The table lists the volume per atom, maximum atomic spin moment and formation energy of 7 crystals of four elements, calculated with PBE+U in VASP.

| crystal | structure | volume per atom (Å³) | max. spin moment of an atom (μB) | formation energy (eV/atom) |
|---|---|---|---|---|
| V3Mn3Tl4O12 | F222 | 14.0 | 4.6 | -1.542 |
| Na6Mn2FeO6 | C2/c | 13.8 | 4.5 | -1.633 |
| BaNaFeO3 | Cmce | 17.8 | 4.1 | -2.163 |
| K2FeAs2O7 | P-42_1m | 17.6 | 3.7 | -1.935 |
| Sr3CrPdO6 | C2/c | 14.3 | 3.7 | -2.403 |
| VTlS2O8 | P-1 | 15.5 | 1.9 | -2.007 |
| BaLu2V2O7 | Imm2 | 12.8 | 1.8 | -3.223 |

At 17.8 Å³, the volume per atom of BaNaFeO3 is the largest in the table. At 12.8 Å³, that of BaLu2V2O7 is the smallest. Knowing the maximum atomic spin moment of a crystal in this table says little about its volume per atom. Splitting the table by whether the crystals contain iron gives a mean volume per atom of 16.4 Å³ for those 3 and 14.2 Å³ for the others.